Below are 12 crystals that contain phosphorus with their effective hole mass, minimum direct gap and formation energy, each calculated with PBE using SIESTA 5.4.2.

```
crystal	structure	hole mass (mₑ)	minimum direct gap (eV)	formation energy (eV/atom)
Li3PO4	I4/mmm	1.624	2.8	-1.8883
Sr3P4	Fdd2	1.220	1.0	-1.0675
Al4As3P	Amm2	0.253	1.5	-0.5303
Al2GaAsP2	Imm2	0.254	1.6	-0.5282
Mn2PCl	R-3m	0.801	1.1	-0.4784
Al3Ga2As3P2	R3m	0.207	1.0	-0.4773
In2PCl	Pmn2_1	0.612	0.5	-0.4612
Ga5AsP4	Imm2	0.174	1.2	-0.4079
Ga5InP6	Cm	0.212	1.1	-0.3651
Ga5In2P7	R3m	0.209	0.8	-0.3397
AlIn5P6	Pm	0.166	0.9	-0.2915
Ga2AsP	P2_1/m	0.135	0.5	-0.2451
```

Crystals with a larger effective hole mass tend to have a lower formation energy, though not in every case. One exception involves Mn2PCl and Al4As3P. The effective hole mass of Mn2PCl (0.801 mₑ) exceeds that of Al4As3P (0.253 mₑ), while its formation energy (-0.4784 eV/atom) is higher than that of Al4As3P (-0.5303 eV/atom). Ga5InP6 and Al3Ga2As3P2 also break the tendency. The effective hole mass of Ga5InP6 is larger (0.212 mₑ against 0.207 mₑ), but its formation energy is higher, at -0.3651 eV/atom against -0.4773 eV/atom. The 6 crystals that contain gallium have a mean effective hole mass of 0.199 mₑ, the others a mean of 0.779 mₑ.